Here are 9 point defects in crystals that contain scandium with their density of states near the Fermi level, distance to the site's neighbours and change in volume per atom. The values come from r2SCAN calculations run in VASP.

| crystal | crystal structure | defect | DOS within 0.4 eV of the Fermi level (states/eV per atom) | mean distance to neighbours (Å) | change in volume (%) |
|---|---|---|---|---|---|
| ScTe | P6_3/mmc | 25% Cl | 0.79 | 2.84 | -4.675 |
| ScB2 | P6/mmm | W-doped, cell of 24 atoms | 0.21 | 2.47 | -3.205 |
| YSc3B8 | P6/mmm | C-doped, cell of 24 atoms | 0.27 | 1.74 | -1.499 |
| ScAuSi | P-6m2 | 12.5% Ti | 0.34 | 3.03 | -1.066 |
| ScAl2 | cubic Laves | Ge-doped, cell of 24 atoms | 0.46 | 2.69 | -0.451 |
| ScN | rock salt | 12.5% Hf | 0.10 | 2.22 | -0.255 |
| ScSn3 | P6_3/mmc | 25% Lu | 0.52 | 3.29 | 0.740 |
| Ca2Sc2P2C | P-6m2 | 12.5% Ge | 0.27 | 2.82 | 1.117 |
| Sc2Al | P6_3/mmc | 25% In | 1.04 | 3.13 | 2.195 |

There is a general tendency for the density of states near the Fermi level to be higher where the distance to the site's neighbours is larger, with some exceptions. W-doped ScB2 and C-doped YSc3B8 go against it. The distance to the site's neighbours of W-doped ScB2 is larger than that of C-doped YSc3B8 (2.47 Å and 1.74 Å), but the density of states near the Fermi level of W-doped ScB2 is lower: 0.21 states/eV per atom compared with 0.27 states/eV per atom.

The highest density of states near the Fermi level here belongs to Sc2Al with 25% In, at 1.04 states/eV per atom. The lowest density of states near the Fermi level belongs to ScN with 12.5% Hf, at 0.10 states/eV per atom. ScTe with 25% Cl and Ca2Sc2P2C with 12.5% Ge have nearly the same distance to the site's neighbours (2.84 Å and 2.82 Å), but clearly different values of density of states near the Fermi level: 0.79 states/eV per atom and 0.27 states/eV per atom.